**Exercise: surface energy and density of states near the Fermi level of films with (11-20) faces**

The table lists 8 films with (11-20) faces together with their surface energy and density of states near the Fermi level. All values were calculated with PBE in FLEUR MaX-R8.1.

```json
[
  {"crystal": "VB2(11-20)", "crystal structure": "P6/mmm", "film": "7.5 Å", "surface energy (J/m²)": 3.1, "DOS within 0.2 eV of the Fermi level (states/eV per atom)": 0.35},
  {"crystal": "AgAu(11-20)", "crystal structure": "WC type", "film": "5.8 Å", "surface energy (J/m²)": 0.9, "DOS within 0.2 eV of the Fermi level (states/eV per atom)": 0.37},
  {"crystal": "NaHg2(11-20)", "crystal structure": "P6/mmm", "film": "10.3 Å", "surface energy (J/m²)": 0.3, "DOS within 0.2 eV of the Fermi level (states/eV per atom)": 0.39},
  {"crystal": "MoC(11-20)", "crystal structure": "WC type", "film": "10.2 Å", "surface energy (J/m²)": 3.3, "DOS within 0.2 eV of the Fermi level (states/eV per atom)": 0.45},
  {"crystal": "In(11-20)", "crystal structure": "R-3m", "film": "9.0 Å", "surface energy (J/m²)": 0.4, "DOS within 0.2 eV of the Fermi level (states/eV per atom)": 0.48},
  {"crystal": "AgPt(11-20)", "crystal structure": "WC type", "film": "4.2 Å", "surface energy (J/m²)": 1.5, "DOS within 0.2 eV of the Fermi level (states/eV per atom)": 1.06},
  {"crystal": "Ir(11-20)", "crystal structure": "hcp", "film": "6.9 Å", "surface energy (J/m²)": 2.8, "DOS within 0.2 eV of the Fermi level (states/eV per atom)": 1.64},
  {"crystal": "IrRu(11-20)", "crystal structure": "WC type", "film": "5.5 Å", "surface energy (J/m²)": 3.2, "DOS within 0.2 eV of the Fermi level (states/eV per atom)": 1.68}
]
```

Plotting the density of states near the Fermi level against the surface energy would give a scattered picture. In this table the two show no clear connection. For IrRu(11-20) the density of states near the Fermi level is 1.68 states/eV per atom, the highest value in the table. For VB2(11-20) it is 0.35 states/eV per atom, the lowest value.